Point defects in crystals that contain sulfur, with calculated change in volume per atom and distance to the site's neighbours

The table below lists the change in volume per atom and distance to the site's neighbours of 12 point defects in crystals that contain sulfur, all calculated with r2SCAN+D3(BJ) in VASP.

| crystal | crystal structure | defect | change in volume (%) | mean distance to neighbours (Å) |
|---|---|---|---|---|
| HfSeS | P2_1/m | Te-doped, cell of 24 atoms | 2.81 | 2.86 |
| ZrHf3S8 | C2/m | 12.5% As | 0.06 | 2.71 |
| ZrSeS | P6_3mc | P-doped, cell of 24 atoms | 0.98 | 2.49 |
| Hf2Se3S | P-3m1 | Bi-doped, cell of 36 atoms | 1.67 | 3.01 |
| HfSnS4 | P-3m1 | Ti-doped, cell of 24 atoms | -1.67 | 2.46 |
| Hf3SeS5 | P3m1 | Zr-doped, cell of 36 atoms | 0.15 | 2.61 |
| TiSnSe3S | Pm | 25% Sc | 0.41 | 2.67 |
| Ga2In2Te3S | P3m1 | Zn-doped, cell of 32 atoms | -2.49 | 2.62 |
| ZnS | R3m | 20% Ga | 3.55 | 2.34 |
| TiS2 | CdI2 type | Bi-doped, cell of 27 atoms | 3.58 | 2.65 |
| TiMoS4 | P-6m2 | Hf-doped, cell of 24 atoms | 1.88 | 2.48 |
| HfTaTe2S2 | P3m1 | 25% Br | -2.15 | 2.74 |

The distances to the site's neighbours range from 2.34 Å for ZnS with 20% Ga to 3.01 Å for Bi-doped Hf2Se3S. The change in volume per atom and the distance to the site's neighbours appear to be unrelated for the crystals considered here. The 6 crystals that contain hafnium have a mean distance to the site's neighbours of 2.73 Å, compared with 2.54 Å for the others.